## Mean nearest-neighbour distance and Young's modulus of crystals of three elements: calculated values

The mean nearest-neighbour distance and Young's modulus of 10 crystals of three elements were obtained from MACE-MPA-0 calculations performed with MACE 0.3.16 and are collected in the table.

```
crystal,mean nearest-neighbour distance (Å),Young's modulus (GPa)
TaIrO4 (Pmn2_1),1.98,203.76
Mg4ZnO5 (I4/m),2.12,250.35
Mg5Zn2O7 (C2/m),2.12,241.58
Si8SnC (R3m),2.26,81.76
HfNi2Si (Pmma),2.44,188.80
GeSn6C (Pm),2.46,36.70
CoNi6Pt (Pmm2),2.49,225.94
ScAgSi (P-62m),2.69,154.48
CuAuSn2 (Pnnm),2.72,55.33
Sr3GeTe (P3m1),3.29,30.26
```

Of all entries, Sr3GeTe has the largest mean nearest-neighbour distance and TaIrO4 the smallest, with 3.29 Å and 1.98 Å respectively. A tendency is observed for the mean nearest-neighbour distance to be smaller where the Young's modulus is higher. A departure from this tendency is seen for CoNi6Pt and Si8SnC. Although the Young's modulus of CoNi6Pt (225.94 GPa) is higher than that of Si8SnC (81.76 GPa), its mean nearest-neighbour distance is larger, at 2.49 Å against 2.26 Å.